# Data on net spin moments per atom for crystals of three elements

Calculations with BLYP in SIESTA 5.4.2 gave the net spin moments per atom shown here for 7 crystals of three elements. The calculations used structures previously relaxed with PBEsol. Unlike the other quantities, the mean atomic mass requires no calculation beyond the formula.

| crystal | net moment per atom (μB) | mean atomic mass (u) |
|---|---|---|
| ZnCoTe2 (P-4m2) | 0.0 | 94.88 |
| HfFe6Ge6 (P6/mmm) | 0.7 | 73.03 |
| MnFe2Ni9 (Cmmm) | 1.2 | 57.91 |
| MnFe2Ni3 (C2/m) | 1.5 | 57.12 |
| MnCoSi (Pnma) | 1.1 | 47.32 |
| KMnF3 (cubic perovskite) | 0.0 | 30.21 |
| TiVO4 (R-3m) | 0.2 | 27.13 |

Among the 3 crystals that contain iron, the net spin moment per atom averages 1.1 μB. The other crystals average 0.3 μB. Between mean atomic mass and net spin moment per atom there is no evident correlation here.